# Table of Young's modulus, c-axis product of resistivity and mean free path and basal-plane Drude plasma energy: crystals of space group P3m1 that contain gold

For 9 crystals of space group P3m1 that contain gold, the following table gives the Young's modulus, c-axis product of resistivity and mean free path and basal-plane Drude plasma energy. All values were calculated with PBEsol, using VASP.

\begin{tabular}{lrrr}
\hline
crystal & Young's modulus (GPa) & c-axis product of resistivity and mean free path (×10⁻¹⁶ Ω m²) & basal-plane Drude plasma energy (eV) \\
\hline
In2AuPd2 & 76.5 & 17.011 & 7.059 \\
In2Ni2Au & 116.8 & 16.698 & 6.272 \\
InAuPdSb & 82.3 & 15.976 & 6.334 \\
AuPdSnSb & 81.8 & 15.523 & 6.882 \\
In2Cu2Au & 99.5 & 15.216 & 7.367 \\
InAuPd2 & 73.5 & 14.969 & 5.557 \\
InAg2Au & 70.9 & 13.168 & 6.804 \\
InCu2Au & 70.0 & 11.515 & 6.381 \\
GaAuPdSn & 44.0 & 10.719 & 7.586 \\
\hline
\end{tabular}

There is a tendency for c-axis product of resistivity and mean free path and Young's modulus to go together: a larger c-axis product of resistivity and mean free path generally comes with a higher Young's modulus. Not every pair fits, however. For In2AuPd2 and In2Cu2Au the c-axis product of resistivity and mean free path is 17.011 ×10⁻¹⁶ Ω m² and 15.216 ×10⁻¹⁶ Ω m², and the Young's modulus is 76.5 GPa and 99.5 GPa, so the larger c-axis product of resistivity and mean free path here goes with the lower Young's modulus.